The table below has 13 films with (11-20) faces that contain boron in it. The columns are density of states near the Fermi level and work function. None of it is measured. It all comes from PBEsol runs in Quantum ESPRESSO 7.5.

| crystal | crystal structure | film | DOS within 0.2 eV of the Fermi level (states/eV per atom) | work function (eV) |
|---|---|---|---|---|
| Y2ZrB6(11-20) | – | 10 Å, Zr at the surface | 0.60 | 3.87 |
| CrB2(11-20) | P6/mmm | 4.4 Å | 0.53 | 5.63 |
| TiB2(11-20) | P6/mmm | 9.1 Å | 0.46 | 4.64 |
| Cr2Mo5B14(11-20) | – | 11 Å, Cr at the surface | 0.45 | 5.59 |
| WMoB4(11-20) | R3m | 7.5 Å | 0.44 | 4.94 |
| Sc5Hf2B14(11-20) | – | 11 Å, Hf at the surface | 0.42 | 4.11 |
| ScB2(11-20) | – | 11 Å, Sc at the surface | 0.38 | 3.74 |
| Zr2Al3B10(11-20) | – | 8 Å, Zr at the surface | 0.36 | 3.87 |
| YB2(11-20) | P6/mmm | 8.2 Å | 0.36 | 3.08 |
| Y2AlB6(11-20) | – | 10 Å, Al at the surface | 0.35 | 5.18 |
| Mn2Al3B10(11-20) | – | 8 Å, Mn at the surface | 0.32 | 5.57 |
| Al3W2B10(11-20) | – | 8 Å, W at the surface | 0.24 | 5.32 |
| AlB2(11-20) | – | 8 Å, Al at the surface | 0.18 | 4.91 |

The density of states near the Fermi level runs from 0.18 states/eV per atom for AlB2(11-20) up to 0.60 states/eV per atom for Y2ZrB6(11-20). Compare the work function with the density of states near the Fermi level. There's no clear pattern in this table. Compare CrB2(11-20) and Mn2Al3B10(11-20). The work function is almost the same, 5.63 eV and 5.57 eV. The density of states near the Fermi level isn't: 0.53 states/eV per atom against 0.32 states/eV per atom. Mean density of states near the Fermi level: 0.29 states/eV per atom for the 5 crystals that contain aluminium, 0.46 states/eV per atom for the others.